### Calculated minimum direct gaps for crystals of three elements

For 11 crystals of three elements, I calculated minimum direct gaps with PBE in PySCF 2.15.1, and the table collects them. Structures came from an earlier relaxation with PBEsol. Mean atomic masses are taken from the formulas rather than calculated.

```
crystal           structure  minimum direct gap (eV)  mean atomic mass (u)
LuPO4                P6_222                     5.54                    45
HfPbO3     cubic perovskite                     2.41                    87
BaPbS2                 R-3m                     1.75                   102
Pb2SeS               P4/mmm                     0.15                   131
Al3In2As5             I-4m2                     0.93                    69
Ba3ReH7            P6_3/mmc                     0.61                    55
HfGeO4               P4/nbm                     3.85                    53
Al4BSb5                Imm2                     0.43                    73
Cs2PtSi2              P-3m1                     0.40                   103
PbZrO3                 Amm2                     2.87                    69
Al2CO                 P-6m2                     1.98                    20
```

Mostly, the crystals with a higher mean atomic mass show a smaller minimum direct gap. Compare HfPbO3 with Ba3ReH7: HfPbO3 has the higher mean atomic mass, 87 u against 55 u, while its minimum direct gap of 2.41 eV is larger than the 0.61 eV of Ba3ReH7.